## Crystals of two elements: calculated band gaps

This table collects calculated band gaps for 8 crystals of two elements, obtained with HSE06 in VASP 6.6.1. The mean atomic mass is fixed by the formula of each crystal.

| crystal | band gap (eV) | mean atomic mass (u) |
|---|---|---|
| SiO2 (P4_2/nmc) | 7.15 | 20 |
| LiBr (rock salt) | 6.21 | 43 |
| SbI3 (R-3) | 2.67 | 126 |
| PbTe (P6_3/mmc) | 1.55 | 167 |
| PbS (R3m) | 0.91 | 120 |
| PbS (WC type) | 0.53 | 120 |
| MgSe (CsCl type) | 0.45 | 52 |
| BeTe (rock salt) | 0.00 | 68 |

Within this table, the mean atomic mass cannot be read from the band gap. Among these crystals, the band gap is largest for SiO2 (7.15 eV) and smallest for BeTe (0.00 eV).